We computed maximum atomic spin moment and maximum gap near the Fermi level with PBE in GPAW for 15 zinc-doped crystals, and the table gives the results.

```
crystal,crystal structure,defect,max. spin moment of an atom (μB),max. gap near the Fermi level (eV)
GaInSeS,–,"Zn-doped, sheet, cell of 36 atoms",0.097,0.880
ZrCdB2O6,R-3,"Zn-doped, cell of 40 atoms",0.084,3.542
AlInS3,R32,"Zn-doped, cell of 30 atoms",0.069,1.354
GaInS3,R3c,"Zn-doped, cell of 30 atoms",0.068,0.214
CaSc2SnO6,R3,"Zn-doped, cell of 40 atoms",0.082,3.130
KAuCl4,P2_1/c,"Zn-doped, cell of 24 atoms",0.095,2.545
AlInO3,R32,"Zn-doped, cell of 40 atoms",0.075,2.174
AlBO3,R-3c,"Zn-doped, cell of 40 atoms",0.124,5.267
NaAuF4,I4/mcm,"Zn-doped, cell of 24 atoms",0.192,2.108
Al3InO6,R3,"Zn-doped, cell of 40 atoms",0.089,3.124
AlIn3O6,R3,"Zn-doped, cell of 40 atoms",0.081,1.360
NaCoO2,P6_3/mmc,"Zn-doped, cell of 32 atoms",0.235,0.720
Li4SiGeS6,Cm,"Zn-doped, cell of 36 atoms",0.159,1.490
VAlO4,P6_3mc,"Zn-doped, cell of 36 atoms",0.046,3.204
AlCo2O4,Imma,"Zn-doped, cell of 28 atoms",2.393,0.431
```

At one end of the maximum gap near the Fermi level range we find Zn-doped AlBO3 with 5.267 eV, and at the other end Zn-doped GaInS3 with 0.214 eV. For these crystals, the maximum gap near the Fermi level does not follow the maximum atomic spin moment in any consistent way. A mean maximum gap near the Fermi level of 0.985 eV holds for the 4 crystals that contain sulfur, while the rest average 2.510 eV.